Calculations with rSCAN in GPAW 26.7.0 provided the Fermi velocity, lattice parameter a and density of the 13 crystals with the antifluorite structure collected in the following table.

\begin{tabular}{lrrr}
\hline
crystal & mean Fermi velocity (×10⁵ m/s) & a (Å) & density (g/cm³) \\
\hline
Rh2P & 8.731 & 5.5313 & 9.3 \\
Al2Au & 11.337 & 6.0173 & 7.6 \\
Ga2Au & 11.662 & 6.1071 & 9.8 \\
Rh2Bi & 6.272 & 6.1800 & 11.7 \\
In2Rh & 8.898 & 6.3227 & 8.7 \\
In2Pt & 12.003 & 6.3985 & 10.8 \\
Mg2Pt & 10.224 & 6.2366 & 6.7 \\
Cd2Pt & 11.238 & 6.3732 & 10.8 \\
Cu2Ge & 10.807 & 5.6276 & 7.4 \\
Zn2Pt & 11.029 & 5.8951 & 10.6 \\
Al2Pt & 10.479 & 5.9086 & 8.0 \\
Al2Cu & 11.866 & 5.7330 & 4.1 \\
Ga2Pt & 11.392 & 5.9291 & 10.7 \\
\hline
\end{tabular}

The highest Fermi velocity in the table belongs to In2Pt, with 12.003 ×10⁵ m/s. The lowest Fermi velocity is that of Rh2Bi, with 6.272 ×10⁵ m/s. The values given here reveal no systematic dependence of the lattice parameter a on the Fermi velocity. The series Al2Pt 10.479 ×10⁵ m/s, Ga2Pt 11.392 ×10⁵ m/s, In2Pt 12.003 ×10⁵ m/s, in which one element is exchanged for heavier members of its group, shows a Fermi velocity that increases at each step.